Crystals that contain phosphorus: maximum zone-centre phonon frequency without LO shift, minimum optical phonon frequency, density and elastic constant C13

What follows are the calculated maximum zone-centre phonon frequency without LO shift, minimum optical phonon frequency, density and elastic constant C13 of 17 crystals that contain phosphorus. The method was PET-MAD-S 1.6, and the program was UPET 0.3.1.

| crystal | max. phonon at Γ, no LO shift (cm⁻¹) | min. optical phonon at Γ (cm⁻¹) | density (g/cm³) | C13 (GPa) |
|---|---|---|---|---|
| InB2P3 (P3m1) | 807.5 | 32.92 | 3.949 | 11 |
| GaBP2 (P3m1) | 713.9 | 135.62 | 3.760 | 43 |
| HgSnPN (P3m1) | 591.8 | 45.15 | 7.179 | 37 |
| LiCu4As2P (P4/mmm) | 508.0 | -93.17 | 4.867 | 51 |
| AlGaIn4P6 (P3m1) | 441.9 | 37.37 | 4.295 | 34 |
| TaWMo3P5 (P3m1) | 434.2 | 80.80 | 9.123 | 144 |
| ZnGeAsP (R3m) | 374.0 | 73.40 | 4.710 | 26 |
| Hf2ZnGeP4 (I-4) | 362.3 | 65.74 | 5.625 | 56 |
| Mg2PCl (P3m1) | 352.0 | 94.66 | 2.223 | 26 |
| Ga4InBi3P2 (R3m) | 339.6 | 28.61 | 6.361 | 26 |
| InCuSn2P4 (I-4) | 333.9 | 80.89 | 4.778 | 55 |
| Mg2PBr (P3m1) | 333.2 | 79.09 | 2.896 | 24 |
| MgSnAsP (R3m) | 331.4 | 51.06 | 3.901 | 30 |
| InP (wurtzite) | 322.1 | 53.89 | 4.707 | 36 |
| Mg2PI (P3m1) | 317.8 | 70.85 | 3.406 | 20 |
| Na6PN (P-6m2) | 303.4 | 54.22 | 1.933 | 5 |
| GaTlAsP (R3m) | 292.6 | 44.92 | 6.248 | 35 |

Look down the table, and a pattern appears. A higher elastic constant C13 generally goes with a higher density. The tendency does not hold for GaBP2 and Ga4InBi3P2. Of the two, GaBP2 has the higher elastic constant C13, at 43 GPa compared with 26 GPa. But its density of 3.760 g/cm³ is lower than the 6.361 g/cm³ of Ga4InBi3P2. TaWMo3P5 has the highest elastic constant C13 in the table. The lowest belongs to Na6PN. Moving one element down its group yields the series Mg2PCl 26 GPa, Mg2PBr 24 GPa, Mg2PI 20 GPa. The elastic constant C13 goes down every time. Any negative value in the phonon table is an imaginary frequency in disguise. A structure with such a frequency is not stable in the form shown.